### Static permittivity and electronic permittivity for a set of crystals that contain tantalum

For each of 12 crystals that contain tantalum, static permittivity and electronic permittivity are given. These were obtained with PBEsol, run in VASP.

```
crystal,structure,static relative permittivity,electronic relative permittivity
Ta2PbO6,P-31m,33.35,5.20
LiTaNbAgO6,R3,53.83,6.18
NaTa3O8,Pmmn,12.85,3.90
KLiTaNbO6,C2,13.85,3.90
YTaSi2O8,I-4,16.20,4.58
Ba2TaBiO6,C2/m,70.03,5.70
MgTa2O6,Amm2,6.19,2.92
LiTaO3,R-3,19.66,4.23
LaMg2TaO6,R-3,36.79,4.34
TaAlO4,C2/m,11.27,3.93
TaNbP2O10,P4mm,12.32,4.16
TaPO5,P4/nmm,12.78,4.11
```

A tendency is seen: as the electronic permittivity rises, the static permittivity mostly rises with it. Against this trend, the static permittivity of TaNbP2O10 (12.32) is lower than that of KLiTaNbO6 (13.85), even though the electronic permittivity of TaNbP2O10 (4.16) is higher than that of KLiTaNbO6 (3.90). The highest static permittivity is found for Ba2TaBiO6 (70.03), the lowest for MgTa2O6 (6.19).